Crystals of space group R-3m, calculated minimum direct gap, volume per atom and density

The table lists 11 crystals of space group R-3m with their minimum direct gap, volume per atom and density, calculated with rSCAN in GPAW. Unlike the other columns, the mean atomic mass is fixed by the formula.

| crystal | minimum direct gap (eV) | volume per atom (Å³) | mean atomic mass (u) | density (g/cm³) |
|---|---|---|---|---|
| LaAlH6 | 3.5 | 9.56 | 21.49 | 3.7 |
| LiScF4 | 6.6 | 11.00 | 21.31 | 3.2 |
| NaScF4 | 6.9 | 11.95 | 23.99 | 3.3 |
| ScAgF4 | 3.0 | 12.95 | 38.14 | 4.9 |
| GaP | 1.6 | 20.62 | 50.35 | 4.1 |
| GaAs | 0.8 | 23.25 | 72.32 | 5.2 |
| KInS2 | 2.7 | 23.84 | 54.51 | 3.8 |
| NaInSe2 | 1.7 | 24.02 | 73.94 | 5.1 |
| KYS2 | 3.4 | 25.69 | 48.03 | 3.1 |
| NaSbSe2 | 1.2 | 25.82 | 75.67 | 4.9 |
| CsLaCl4 | 4.6 | 33.66 | 68.94 | 3.4 |

- The largest minimum direct gap in the table is found for NaScF4 (6.9 eV), the smallest for GaAs (0.8 eV).
- A larger minimum direct gap tends to go with a lower density, though not in every case.
- NaScF4 and KYS2 run against this. NaScF4 has the larger minimum direct gap (6.9 eV against 3.4 eV), but its density, 3.3 g/cm³, is higher than the 3.1 g/cm³ of KYS2.
- Split by whether they contain fluorine, the crystals give mean minimum direct gaps of 5.5 eV (3 crystals) and 2.4 eV (the rest).